This table contains 15 crystals of space group C2 that contain antimony. Their density and band gap were not taken from experiment but calculated with r2SCAN in VASP.

| crystal | density (g/cm³) | band gap (eV) |
|---|---|---|
| Al8Ga2Sb5AsP4 | 3.878 | 1.09 |
| Mg2Ge2SbAs2P | 4.048 | 1.08 |
| Al2In3Sb5 | 5.108 | 0.79 |
| Mg2Ge2Sb3As | 4.446 | 0.71 |
| Zn2Sn2SbP3 | 4.925 | 0.66 |
| MnZnSb2O7 | 5.040 | 0.44 |
| In4B2Sb3As3 | 5.868 | 0.28 |
| Al2GaIn4B3Sb10 | 5.502 | 0.26 |
| Zn2Sn2Sb3P | 5.462 | 0.25 |
| Al2In4B2Sb3As5 | 5.284 | 0.16 |
| Cd2Sn2BiSb3 | 6.022 | 0.00 |
| Al2GaIn3Sb4As2 | 6.376 | 0.00 |
| Al3Ga6InSb2P12 | 3.899 | 0.00 |
| In5Sb2As3 | 5.575 | 0.00 |
| Cu3SbTe2S2 | 5.617 | 0.00 |

Although the density is almost equal for Al8Ga2Sb5AsP4 and Al3Ga6InSb2P12, at 3.878 g/cm³ and 3.899 g/cm³, the band gap differs markedly: 1.09 eV for Al8Ga2Sb5AsP4 against 0.00 eV for Al3Ga6InSb2P12. The band gap and the density largely run in opposite directions: the higher the density, the smaller the band gap in most cases. An exception to this tendency is In4B2Sb3As3: its density is higher than that of Al3Ga6InSb2P12 (5.868 g/cm³ against 3.899 g/cm³), yet its band gap is larger (0.28 eV against 0.00 eV). Of the crystals listed, 5 contain phosphorus. Their mean band gap is 0.62 eV, against 0.26 eV for the remaining entries. The ability to make all of these crystals is not demonstrated by the calculations. Some exist only on paper.